**Computed band gap, bulk modulus and Young's modulus for a set of crystals of space group P6_3/mmc**

We calculated the band gap, bulk modulus and Young's modulus of 6 crystals of space group P6_3/mmc at the r2SCAN+D3(BJ)-ATM level with the unnamed code. The values are listed in the table below.

| crystal | band gap (eV) | bulk modulus (GPa) | Young's modulus (GPa) |
|---|---|---|---|
| TaC | 0.0 | 272.2 | 196.61 |
| LaGaAu | 0.0 | 81.8 | 100.74 |
| RuSe2 | 0.0 | 49.7 | 52.60 |
| GaSe | 1.5 | 30.0 | 46.47 |
| InSe | 0.9 | 25.9 | 36.11 |
| GaTe | 0.6 | 24.3 | 39.25 |

Taking the 3 entries that contain selenium separately, we obtain a mean band gap of 0.8 eV, against 0.2 eV for the rest of the table. In most cases, a crystal whose band gap is larger has a Young's modulus that is lower. GaSe and InSe depart from this trend: GaSe has the larger band gap (1.5 eV against 0.9 eV), yet its Young's modulus is higher (46.47 GPa against 36.11 GPa).